**Table of distance to the site's neighbours and change in volume per atom for germanium-doped crystals**

The table lists the distance to the site's neighbours and change in volume per atom of 7 germanium-doped crystals, calculated with PET-OMAD-S in UPET 0.3.1.

| crystal | crystal structure | defect | mean distance to neighbours (Å) | change in volume (%) |
|---|---|---|---|---|
| NiSi2 | fluorite | Ge-doped, cell of 24 atoms | 2.38 | 0.94 |
| GaAs | Cmc2_1 | Ge-doped, +1% biaxial strain in the (10-10) plane, cell of 32 atoms | 2.47 | 0.15 |
| Si | P6_3/mmc | Ge-doped, −1.5% biaxial strain in the (0001) plane, cell of 36 atoms | 2.37 | 0.14 |
| TiAl10Mo | P312 | Ge-doped, cell of 36 atoms | 2.81 | 0.11 |
| SnSb2Te2Se2 | R-3m | Ge-doped, cell of 28 atoms | 2.81 | −1.21 |
| KBi2 | cubic Laves | Ge-doped, cell of 24 atoms | 3.22 | −1.25 |
| AlInBiP | Pm | Ge-doped, cell of 32 atoms | 2.57 | −1.90 |

Extremes of change in volume per atom: maximum 0.94 % (Ge-doped NiSi2), minimum −1.90 % (Ge-doped AlInBiP). A larger distance to the site's neighbours mostly goes with a smaller change in volume per atom in these crystals. Counter to this, Ge-doped TiAl10Mo combines a larger distance to the site's neighbours than Ge-doped AlInBiP (2.81 Å against 2.57 Å) with a larger change in volume per atom (0.11 % against −1.90 %).